A table of density of states near the Fermi level, mean nearest-neighbour distance and work function for films that contain molybdenum

Each of the 11 films that contain molybdenum in this table has its density of states near the Fermi level, mean nearest-neighbour distance and work function from a PBE calculation run in Quantum ESPRESSO.

\begin{tabular}{lrrrrr}
\hline
crystal & crystal structure & film & DOS within 0.2 eV of the Fermi level (states/eV per atom) & mean nearest-neighbour distance (Å) & work function (eV) \\
\hline
MoSiC2(11-20) & R3m & 7.8 Å & 0.47 & 1.892 & 4.578 \\
Mo5P2C3(11-20) & – & 7 Å, P at the surface & 0.58 & 2.219 & 4.490 \\
Mo5P4C(10-10) & – & 14 Å, C at the surface & 0.59 & 2.360 & 4.260 \\
MoN(11-20) & P6\_3/mmc & 5.7 Å & 0.60 & 2.081 & 4.191 \\
CoMo2S4(100) & C2/m & 11.3 Å & 0.63 & 2.280 & 3.830 \\
W2MoSi5Ge(010) & Cm & 6.9 Å & 0.72 & 2.551 & 4.306 \\
WMo3N2(010) & Imm2 & 6.4 Å & 0.75 & 2.081 & 3.895 \\
PtMo(100) & Pmma & 11.2 Å & 0.97 & 2.697 & 5.076 \\
FeReMo(001) & – & 13 Å, Re at the surface & 0.99 & 2.571 & 5.258 \\
TaMo4(010) & Fmmm & 4.5 Å & 1.09 & 2.573 & 4.526 \\
TiMo2(010) & Fmmm & 9.1 Å & 1.10 & 2.687 & 4.528 \\
\hline
\end{tabular}

Across the table, mean nearest-neighbour distances run from 1.892 Å for MoSiC2(11-20) to 2.697 Å for PtMo(100). In most rows, mean nearest-neighbour distance and density of states near the Fermi level move together: a larger mean nearest-neighbour distance usually comes with a higher density of states near the Fermi level.

One pair that goes against it is Mo5P4C(10-10) and WMo3N2(010). Although Mo5P4C(10-10) has the larger mean nearest-neighbour distance, 2.360 Å compared with 2.081 Å, its density of states near the Fermi level of 0.59 states/eV per atom is lower than the 0.75 states/eV per atom of WMo3N2(010). The same holds for PtMo(100) compared with TaMo4(010). Although PtMo(100) has a larger mean nearest-neighbour distance (2.697 Å versus 2.573 Å), its density of states near the Fermi level of 0.97 states/eV per atom is lower than the value of 1.09 states/eV per atom for TaMo4(010). Similar mean nearest-neighbour distances, 2.551 Å for W2MoSi5Ge(010) and 2.573 Å for TaMo4(010), go here with clearly different densities of states near the Fermi level, 0.72 states/eV per atom and 1.09 states/eV per atom.